The following table holds 10 crystals of space group C2/m together with their bulk modulus, longitudinal speed of sound and formation energy, all calculated by me with PET-OMAD-S in UPET.

| crystal | bulk modulus (GPa) | longitudinal speed of sound (km/s) | formation energy (eV/atom) |
|---|---|---|---|
| TaNb3V2C6 | 278.0 | 7.563 | -0.5660 |
| Hf6C5 | 197.7 | 5.519 | -0.9742 |
| Sc2AlIn3N6 | 189.8 | 7.077 | -0.7590 |
| Sc3BiN4 | 169.1 | 6.919 | -1.3032 |
| ZrHfAu4 | 158.2 | 3.598 | -0.6283 |
| TiNb2Al9 | 109.8 | 7.324 | -0.4146 |
| TaSb2 | 108.3 | 4.394 | -0.1935 |
| Pb2SeS | 50.1 | 3.180 | -0.5356 |
| Pb6TeSe2S3 | 48.4 | 3.074 | -0.5007 |
| Sb4Te3Se3 | 32.0 | 2.931 | -0.1759 |

Crystals with a higher longitudinal speed of sound mostly have a higher bulk modulus as well. Not every pair follows this. For TiNb2Al9 the longitudinal speed of sound is 7.324 km/s and for Hf6C5 it is 5.519 km/s, so TiNb2Al9 has the higher longitudinal speed of sound, yet the bulk modulus of TiNb2Al9, 109.8 GPa, is lower than that of Hf6C5, 197.7 GPa. Split into two groups, the table gives a mean longitudinal speed of sound of 3.062 km/s for the 3 crystals that contain selenium and 6.056 km/s for all others.